Table of crystals of three elements with band gap and density

The table lists band gap and density for 8 crystals of three elements. I calculated all values with PBEsol in VASP.

| crystal | structure | band gap (eV) | density (g/cm³) |
|---|---|---|---|
| Na2Ti3Cl8 | R3m | 0.4 | 2.889 |
| GaCuS2 | P-4m2 | 0.5 | 4.486 |
| TiGeO3 | Amm2 | 1.8 | 4.668 |
| LiCuO2 | R-3m | 0.3 | 4.973 |
| AgGaS2 | I4/mcm | 0.0 | 5.210 |
| Ni2SeO | R-3m | 0.0 | 7.758 |
| CaZn2Pb2 | P4/nmm | 0.0 | 7.783 |
| Ta6AlGa | Pm-3 | 0.0 | 14.450 |

The band gap and the density tend to move in opposite directions here. Compare TiGeO3 and Na2Ti3Cl8. The band gap of TiGeO3 is larger (1.8 eV against 0.4 eV), but its density, 4.668 g/cm³, is higher than that of Na2Ti3Cl8, 2.889 g/cm³. 3 crystals contain oxygen. Their band gap averages 0.7 eV, against 0.2 eV for the remaining ones.